### Table of density and volume per atom for crystals of space group Pm-3n

The calculations used optB88-vdW as implemented in VASP. They were carried out for 6 crystals of space group Pm-3n. The table gives the resulting density and volume per atom. The column of mean atomic mass was not calculated. It is derived from each formula.

| crystal | mean atomic mass (u) | density (g/cm³) | volume per atom (Å³) |
|---|---|---|---|
| Ta3Pt | 184.48 | 17.536 | 17.5 |
| Ta3Ir | 183.77 | 17.707 | 17.2 |
| Ta3Pd | 162.32 | 15.444 | 17.5 |
| Ta3Rh | 161.44 | 15.604 | 17.2 |
| Fe3As | 60.61 | 8.211 | 12.3 |
| Cr3Si | 46.02 | 6.694 | 11.4 |

The table shows a tendency. A larger volume per atom usually comes with a higher mean atomic mass. Ta3Pd and Ta3Ir go against this tendency. Ta3Pd has the larger volume per atom, 17.5 Å³ against 17.2 Å³. Yet its mean atomic mass is lower, 162.32 u against 183.77 u.